Computed minimum direct gap and effective hole mass across crystals of three elements

We calculated the minimum direct gap and effective hole mass for 7 crystals of three elements using TASK in VASP, and the results are gathered in the table. The geometries used here come from an earlier relaxation with HSE06+D3, not with the method that produced the tabulated values. Keep in mind that the mean atomic mass is simply worked out from the formula and is not an output of the calculations.

```
crystal,minimum direct gap (eV),mean atomic mass (u),hole mass (mₑ)
Bi4Sb2Se3 (P-3m1),0.959,146.26,0.2
Bi4P2Se3 (P-3m1),1.049,126.09,0.3
In2TeSe (P-3m1),1.323,109.05,0.3
La2Te2S (R-3m),2.200,113.02,1.3
AsOF (Cc),5.626,36.64,1.8
SeCO (R3m),5.393,35.66,3.4
CSO (R3m),6.141,20.02,5.1
```

There is a general tendency for a larger minimum direct gap to go with a larger effective hole mass. Do not expect it to hold for every pair. There are exceptions, AsOF among them. Its minimum direct gap (5.626 eV) is larger than that of SeCO (5.393 eV), while its effective hole mass (1.8 mₑ) is smaller than that of SeCO (3.4 mₑ).

Averaged over the 3 crystals that contain oxygen, the minimum direct gap is 5.720 eV, compared with 1.383 eV for the rest. The largest minimum direct gap in the table belongs to CSO, at 6.141 eV. At the other end, Bi4Sb2Se3 has the smallest minimum direct gap, at 0.959 eV.